We computed Debye temperature and lattice parameter a with PBEsol in the unnamed plane-wave code for 17 crystals of space group Pm-3m that contain oxygen, and the table gives the results.

| crystal | elastic Debye temperature (K) | a (Å) |
|---|---|---|
| Ti4O | 580.44 | 4.1081 |
| TaO | 527.91 | 4.1911 |
| NbO | 671.01 | 4.1911 |
| Sc3GaO | 529.32 | 4.3015 |
| Sc3AlO | 577.23 | 4.3370 |
| Sc3InO | 472.04 | 4.3929 |
| Zn3CdO4 | 435.34 | 4.4016 |
| Lu3MgO | 298.24 | 4.6460 |
| Y3InO | 347.89 | 4.7199 |
| Cd4SO3 | 337.70 | 4.8925 |
| La3SnO | 263.38 | 4.9900 |
| La3InO | 265.17 | 5.0125 |
| La3MgO | 270.09 | 5.0447 |
| La3YO | 248.91 | 5.0937 |
| Sr3PbO4 | 370.10 | 5.1335 |
| Ce3ZrO8 | 495.80 | 5.3163 |
| Ba3GaO | 192.37 | 5.3478 |

Of all entries, Ba3GaO has the largest lattice parameter a, at 5.3478 Å, and Ti4O the smallest, at 4.1081 Å. For most of these crystals, a larger lattice parameter a goes along with a lower Debye temperature. The tendency does not hold for Ce3ZrO8 and Lu3MgO. The lattice parameter a is 5.3163 Å for Ce3ZrO8 and 4.6460 Å for Lu3MgO, while the Debye temperature is 495.80 K and 298.24 K respectively, so the Debye temperature of Ce3ZrO8 is higher. Averaged over the 3 crystals that contain scandium, the lattice parameter a is 4.3438 Å, compared with 4.7921 Å for the rest.